## A look at the volume per atom and density of crystals of space group C2/m

For this comparison I took 17 crystals of space group C2/m and calculated their volume per atom and density with LDA, using the unnamed plane-wave code. No calculation lies behind the mean atomic mass. The formula fixes it.

| crystal | volume per atom (Å³) | density (g/cm³) | mean atomic mass (u) |
|---|---|---|---|
| TiO2 | 11.505 | 3.84 | 26.6 |
| ZrSiGe2S8 | 18.489 | 3.90 | 43.4 |
| Y2ScAl3N6 | 10.550 | 5.09 | 32.3 |
| Li2TaVO6 | 10.611 | 5.35 | 34.2 |
| Ti4VCrC4 | 10.625 | 5.35 | 34.2 |
| ZrSiGe2Se8 | 21.931 | 5.66 | 74.7 |
| AlCu | 13.180 | 5.70 | 45.3 |
| ZrSiGe2O8 | 9.498 | 5.72 | 32.7 |
| ZrSiGe2Te8 | 28.107 | 6.33 | 107.1 |
| As2Te3 | 26.804 | 6.60 | 106.5 |
| Zr6C5N | 12.357 | 6.96 | 51.8 |
| Ti5WC6 | 9.706 | 7.06 | 41.3 |
| WSiGe2O8 | 9.273 | 7.24 | 40.4 |
| CrPdO2 | 10.340 | 7.64 | 47.6 |
| BaBiO3 | 15.905 | 8.23 | 78.9 |
| Ni3Sn2Sb2 | 17.297 | 9.01 | 93.9 |
| Co3Pd2PtO6 | 9.787 | 9.62 | 56.7 |

The mean atomic mass and the volume per atom largely move in step: the higher the one, the larger the other, as a rule. The rule does not hold for Ti5WC6 compared with TiO2. Its mean atomic mass is higher (41.3 u versus 26.6 u), but its volume per atom is smaller (9.706 Å³ versus 11.505 Å³).

The largest volume per atom in the table belongs to ZrSiGe2Te8, at 28.107 Å³, and the smallest to WSiGe2O8, at 9.273 Å³. Averaging the volume per atom gives 10.988 Å³ for the 7 crystals that contain oxygen and 16.905 Å³ for all the others. Keep in mind that calculations of this sort leave open whether all of these crystals can be made, and some exist only on paper.